Computed with PBEsol (VASP): volume per atom, formation energy and density for 7 crystals that contain aluminium. The mean atomic mass column is taken from the formula, not calculated.

| crystal | structure | volume per atom (Å³) | mean atomic mass (u) | formation energy (eV/atom) | density (g/cm³) |
|---|---|---|---|---|---|
| MnAlAgPt | F-43m | 14.78 | 96.22 | −0.3407 | 10.807 |
| AlCoAg2 | R-3m | 14.86 | 75.41 | 0.2126 | 8.429 |
| AlIn3Pd2 | Cmmm | 20.34 | 97.38 | −0.4330 | 7.951 |
| AlNi2As | Pmc2_1 | 13.02 | 54.82 | −0.4372 | 6.990 |
| CaHfAl2O6 | I-42m | 9.69 | 36.85 | −3.1787 | 6.313 |
| AlGa2Sb2As | I-4m2 | 21.36 | 80.81 | 0.0177 | 6.282 |
| Al2GaInSb2AsP | Cm | 26.39 | 73.49 | −0.1956 | 4.624 |

The volume per atom and the formation energy tend to move together: larger volume per atom, higher formation energy. One exception is Al2GaInSb2AsP. Its volume per atom is larger than that of AlCoAg2 (26.39 Å³ vs 14.86 Å³), but its formation energy is lower (−0.1956 eV/atom vs 0.2126 eV/atom).

The volume per atom ranges from 9.69 Å³ for CaHfAl2O6 to 26.39 Å³ for Al2GaInSb2AsP. Mean volume per atom: 20.26 Å³ for the 3 crystals that contain arsenic, 14.92 Å³ for the others.